### Minimum direct gap, density and volume per atom for crystals that contain iron

The table below lists the minimum direct gap, density and volume per atom of 8 crystals that contain iron, calculated with r2SCAN in VASP. The mean atomic mass is not a result of the calculations but follows directly from the formula.

| crystal | structure | minimum direct gap (eV) | mean atomic mass (u) | density (g/cm³) | volume per atom (Å³) |
|---|---|---|---|---|---|
| VAlFe2 | Heusler | 0.5 | 47 | 6.954 | 11.319 |
| Fe2Ge3 | P-4c2 | 0.3 | 66 | 8.187 | 13.370 |
| TaAlFe2 | Heusler | 0.7 | 80 | 10.515 | 12.618 |
| FeF3 | R-3c | 2.8 | 28 | 3.756 | 12.470 |
| Mg2FeH6 | Fm-3m | 2.4 | 12 | 2.873 | 7.096 |
| FeF2 | P4_2/mnm | 1.2 | 31 | 4.332 | 11.989 |
| FeOF | Pmn2_1 | 1.8 | 30 | 4.629 | 10.863 |
| TiAlFeCo | F-43m | 0.4 | 47 | 6.583 | 11.957 |

On the whole, the mean atomic mass follows the volume per atom, with a larger volume per atom usually accompanied by a higher mean atomic mass. One case against the tendency: FeF3, with a larger volume per atom than VAlFe2 (12.470 Å³ against 11.319 Å³), has a mean atomic mass of 28 u, which is lower than the 47 u of VAlFe2. At 13.370 Å³, the volume per atom of Fe2Ge3 is the largest in the table, while Mg2FeH6 has the smallest, 7.096 Å³.